Below are 11 point defects in crystals that contain germanium with their maximum gap near the Fermi level and change in volume per atom. The values come from PBEsol calculations in GPAW.

```
crystal,crystal structure,defect,max. gap near the Fermi level (eV),change in volume (%)
Ge3N4,Fd-3m,"Si-doped, cell of 28 atoms",2.0,-1.45
Si2Ge3SnN8,Pm,11.1% Al,2.2,0.48
TiPtGe,half-Heusler,"Y-doped, cell of 24 atoms",0.8,2.84
Si7Ge5,Cm,4.76% Al,0.4,0.67
SiGe2,I-4m2,12.5% Sb,0.3,4.23
Si2Ge,P-3m1,"As-doped, cell of 24 atoms",0.3,-0.33
SiGe3O8,C2,6.25% Cl,2.0,11.73
Li2GePbSe4,I-4,"Sb-doped, cell of 32 atoms",0.4,-0.57
SiGe,Cm,10% Bi,0.2,3.32
ZrPtGe,half-Heusler,"Ta-doped, cell of 24 atoms",1.3,-0.65
Si4Ge5Sn,Cm,"As-doped, cell of 30 atoms",0.3,-0.09
```

SiGe3O8 with 6.25% Cl has the largest change in volume per atom in the table (11.73 %) and Si-doped Ge3N4 the smallest (-1.45 %). Across this table, the change in volume per atom gives no clear guide to the maximum gap near the Fermi level.